## Crystals with the wurtzite structure: elastic constant C33, basal-plane phonon-limited electron mobility at 300 K and c-axis phonon-limited hole mobility at 300 K

Below are the elastic constant C33, basal-plane phonon-limited electron mobility at 300 K and c-axis phonon-limited hole mobility at 300 K for 12 crystals with the wurtzite structure, calculated with PBEsol as implemented in Quantum ESPRESSO. The mobility also draws on other calculations: HSE06 bands from VASP, and GGA electron–phonon couplings from Quantum ESPRESSO.

| crystal | C33 (GPa) | basal-plane phonon-limited electron mobility at 300 K (cm²/(V s)) | c-axis phonon-limited hole mobility at 300 K (cm²/(V s)) |
|---|---|---|---|
| GaP | 190 | 170.1 | 170.99 |
| AlAs | 147 | 182.5 | 127.06 |
| MgSe | 68 | 293.2 | 33.60 |
| AlP | 172 | 398.1 | 78.07 |
| ZnS | 151 | 451.7 | 30.81 |
| AlSb | 111 | 505.9 | 367.38 |
| CdSe | 82 | 720.5 | 34.17 |
| BAs | 375 | 736.4 | 3204.06 |
| AlN | 358 | 917.2 | 155.20 |
| SiC | 543 | 1303.2 | 119.96 |
| GaN | 380 | 1670.3 | 49.40 |
| BN | 1047 | 2263.0 | 361.17 |

- Looking at the elastic constant C33, the extremes are BN at 1047 GPa and MgSe at 68 GPa.
- On the whole, a higher basal-plane phonon-limited electron mobility at 300 K goes along with a higher elastic constant C33 in this set.
- The trend breaks for CdSe relative to GaP, where a higher basal-plane phonon-limited electron mobility at 300 K (720.5 cm²/(V s) rather than 170.1 cm²/(V s)) comes with an elastic constant C33 that is lower, namely 82 GPa rather than 190 GPa.
- In the sequence AlN 358 GPa, AlP 172 GPa, AlAs 147 GPa, AlSb 111 GPa, each step down the group gives a smaller value of the elastic constant C33.
- For the 3 crystals that contain nitrogen, the mean elastic constant C33 is 595 GPa. The rest of the table averages 204 GPa.